# Crystals that contain arsenic compared by Poisson's ratio, estimated Vickers hardness, transverse speed of sound and mean nearest-neighbour distance

We use UPET 0.3.1 to calculate, with PET-OMat-S, the Poisson's ratio, estimated Vickers hardness, transverse speed of sound and mean nearest-neighbour distance of 9 crystals that contain arsenic. The table collects the results.

| crystal | structure | Poisson's ratio | estimated Vickers hardness (GPa) | transverse speed of sound (km/s) | mean nearest-neighbour distance (Å) |
|---|---|---|---|---|---|
| AlIn5SbAs4P | Pm | 0.282 | 4 | 2.23 | 2.6154 |
| Ga3InAs4 | P-43m | 0.263 | 5 | 2.50 | 2.5271 |
| AlGa3Sb2As2 | P1 | 0.245 | 5 | 2.57 | 2.5421 |
| GaAlAs2 | P3m1 | 0.242 | 6 | 3.02 | 2.4837 |
| AlGa2InAsP3 | Pm | 0.259 | 6 | 3.09 | 2.4174 |
| Al2InAsP2 | P3m1 | 0.268 | 6 | 3.23 | 2.4499 |
| Al2InAsN2 | P3m1 | 0.290 | 8 | 3.31 | 2.0643 |
| Al4GaAsP4 | Cm | 0.255 | 7 | 3.95 | 2.3918 |
| Al5GaAsP5 | Pmm2 | 0.255 | 7 | 4.04 | 2.3905 |

We find the largest mean nearest-neighbour distance for AlIn5SbAs4P, at 2.6154 Å, and the smallest mean nearest-neighbour distance for Al2InAsN2, at 2.0643 Å. The estimated Vickers hardness and the mean nearest-neighbour distance mostly move in opposite directions in this table.